Using SIESTA 5.4.2 with WC, the elastic constant C44 and density were calculated for 10 crystals of space group P-43m, and the results are gathered in the table.

```
crystal   C44 (GPa)  density (g/cm³)
Si3As4           53            4.200
ZnCd3S4          29            4.690
Ga4As3P          56            4.920
Ga4Sb3P          41            5.223
ZnCd3Se4         25            5.537
ZnCd3Te4         18            5.759
Zn3PbTe4          1            5.918
Cd3PbTe4          2            5.938
Si3Bi4           21            7.025
Hg3PbTe4          9            7.477
```

At one end of the range sits Hg3PbTe4, with a density of 7.477 g/cm³. At the other end is Si3As4, with 4.200 g/cm³. There is a general trend for the density to be lower where the elastic constant C44 is higher. Si3Bi4 does not fit this tendency: its elastic constant C44 is higher than that of Zn3PbTe4 (21 GPa against 1 GPa), yet its density is higher (7.025 g/cm³ against 5.918 g/cm³). Taken as a group, the 3 crystals that contain lead show a mean density of 6.444 g/cm³. For the remaining crystals the mean is 5.336 g/cm³. When a single element is replaced by the next heavier member of its group, the density increases each time (ZnCd3S4 4.690 g/cm³, ZnCd3Se4 5.537 g/cm³, ZnCd3Te4 5.759 g/cm³).